# Sheets that contain magnesium: calculated ionisation energy and band gap

All entries in the table below, the ionisation energy and band gap of 9 sheets that contain magnesium, are results of calculations with HSE06 performed in VASP. The geometries used here come from an earlier relaxation with PBE+D3(BJ).

```
crystal	form	ionisation energy (eV)	band gap (eV)
MgI2	turned 180°, I over I	7.002	4.469
MgZnH4O4	3 layers	5.144	4.038
Mg2BrCl3	2 layers	8.741	6.762
MgBr2	2 layers	8.171	5.900
MgGeBr6	2 layers	7.932	2.540
MgCdCl4	3 layers	8.837	5.458
MgZnCl4	2 layers	8.889	6.028
MgSbSe3	3 layers	6.417	1.670
MgCdBr2Cl2	single layer	8.120	4.922
```

On the whole, the band gap is larger in crystals whose ionisation energy is higher, although not in every case. The tendency breaks down for MgGeBr6 and MgI2: MgGeBr6 has the higher ionisation energy of the two (7.932 eV against 7.002 eV), yet its band gap (2.540 eV) is smaller than that of MgI2 (4.469 eV).